### Crystals of space group R-3m: volume per atom and density

Calculated with MACE-MPA-0 in MACE 0.3.16, the volume per atom and density of 12 crystals of space group R-3m are summarized in the following table. The mean atomic mass is not a calculated quantity but follows directly from the chemical formula.

| crystal | volume per atom (Å³) | mean atomic mass (u) | density (g/cm³) |
|---|---|---|---|
| ZrTi4N5 | 10.09 | 35 | 5.806 |
| HfTaC2 | 11.73 | 96 | 13.572 |
| TiCo4W | 12.28 | 78 | 10.532 |
| GaIn3Cd2O8 | 13.79 | 55 | 6.598 |
| Ba3P2O8 | 15.22 | 46 | 5.050 |
| IrRuSi4 | 15.52 | 68 | 7.235 |
| Zn4CdAu2Pt | 16.27 | 120 | 12.283 |
| PrCuO2 | 17.93 | 59 | 5.474 |
| Cs2Al2SO3 | 20.95 | 50 | 3.962 |
| Lu4Ag2AuIr | 21.30 | 163 | 12.714 |
| Pd3Pb2Se2 | 22.18 | 127 | 9.538 |
| Pb5TeSe2S2 | 29.99 | 139 | 7.673 |

There is a clear tendency for the mean atomic mass to be higher in crystals whose density is higher. Exceptions do occur. HfTaC2 has a higher density than Pb5TeSe2S2 (13.572 g/cm³ against 7.673 g/cm³), yet its mean atomic mass is lower (96 u against 139 u). Although its atoms are heavier, Pb5TeSe2S2 is the less dense of the two because they take up more room: 29.99 Å³ per atom against 11.73 Å³ for HfTaC2. Since density is mean atomic mass over volume per atom, the larger volume outweighs the higher mass. A further exception is ZrTi4N5 compared with Cs2Al2SO3: its density is higher (5.806 g/cm³ against 3.962 g/cm³), yet its mean atomic mass is lower (35 u against 50 u). In the comparison between Cs2Al2SO3 and ZrTi4N5, the heavier atoms of Cs2Al2SO3 are more than offset by the room they take up: 20.95 Å³ per atom against 10.09 Å³. Density being mean atomic mass divided by volume per atom, Cs2Al2SO3 is the less dense crystal. Of the crystals in the table, 4 contain oxygen. Their mean density is 5.271 g/cm³, whereas that of the others is 9.919 g/cm³.